The table below lists density of states near the Fermi level, mean nearest-neighbour distance and density for 15 crystals that contain indium. All values are calculated, using TPSS in VASP 6.6.1.

```
crystal                DOS within 0.2 eV of the Fermi level (states/eV per atom)  mean nearest-neighbour distance (Å)  density (g/cm³)
InBAsP (Pmm2)                                                              0.281                                2.193              5.0
In4AsN3 (Pmm2)                                                             0.110                                2.250              6.4
InN (rock salt)                                                            0.013                                2.343              8.3
InN (WC type)                                                              0.152                                2.377              8.0
In2SbN (P-4m2)                                                             0.426                                2.400              6.2
In2Ni3Se2 (R-3m)                                                           0.538                                2.427              7.9
In5Ni4Cu (P4/m)                                                            0.365                                2.687              9.4
InP (WC type)                                                              0.493                                2.797              5.6
InAuTeSe (P4mm)                                                            0.393                                2.823              8.7
InIrBi (half-Heusler)                                                      0.451                                2.834             12.2
InAs (C2/m)                                                                0.538                                3.024              7.0
InSnTe2 (P4/mmm)                                                           0.422                                3.159              6.4
InSb (C2/m)                                                                0.527                                3.211              7.3
In7Bi (P-6m2)                                                              0.525                                3.342              7.7
InBi (P4/mmm)                                                              0.536                                3.424              9.2
```

InN (WC type) and In2SbN have nearly the same mean nearest-neighbour distance, 2.377 Å and 2.400 Å. Their densities of states near the Fermi level differ clearly: 0.152 states/eV per atom against 0.426 states/eV per atom. There is a rough trend. A larger mean nearest-neighbour distance mostly comes with a higher density of states near the Fermi level.

It doesn't hold for every pair. InSnTe2 has a mean nearest-neighbour distance of 3.159 Å and In2Ni3Se2 one of 2.427 Å. Still, the density of states near the Fermi level of InSnTe2 (0.422 states/eV per atom) is lower than that of In2Ni3Se2 (0.538 states/eV per atom). I split the table. The 4 crystals that contain nitrogen average 0.175 states/eV per atom in density of states near the Fermi level. The remaining ones average 0.461 states/eV per atom.